The 7 point defects in crystals that contain titanium in the table below are compared by their change in volume per atom and distance to the site's neighbours. Every entry is a calculated value, obtained with WC as implemented in SIESTA.

<table>
<tr><th>crystal</th><th>crystal structure</th><th>defect</th><th>change in volume (%)</th><th>mean distance to neighbours (Å)</th></tr>
<tr><td>ZrTi2O</td><td>Cmmm</td><td>12.5% W</td><td>−2.1</td><td>3.0363</td></tr>
<tr><td>HfTi4N5</td><td>R-3m</td><td>20% O</td><td>0.3</td><td>2.2397</td></tr>
<tr><td>SrTiO3</td><td>I4/mcm</td><td>Ta-doped, cell of 40 atoms</td><td>1.2</td><td>1.9685</td></tr>
<tr><td>TiNi2PdSi4</td><td>Pm</td><td>25% Al</td><td>1.4</td><td>2.6638</td></tr>
<tr><td>HfTi3O8</td><td>Cmmm</td><td>Nb-doped, cell of 24 atoms</td><td>1.8</td><td>1.9944</td></tr>
<tr><td>HfTi2SiO8</td><td>Pm</td><td>12.5% F</td><td>2.8</td><td>2.1879</td></tr>
<tr><td>Ti</td><td>P6/mmm</td><td>11.1% Hf</td><td>3.3</td><td>2.8966</td></tr>
</table>

The largest distance to the site's neighbours in the table belongs to ZrTi2O with 12.5% W (3.0363 Å), the smallest to Ta-doped SrTiO3 (1.9685 Å). The change in volume per atom does not appear to follow the distance to the site's neighbours in any recognisable way here. Averaged over the 3 crystals that contain hafnium, the distance to the site's neighbours is 2.1407 Å. For the remainder, the average is 2.6413 Å.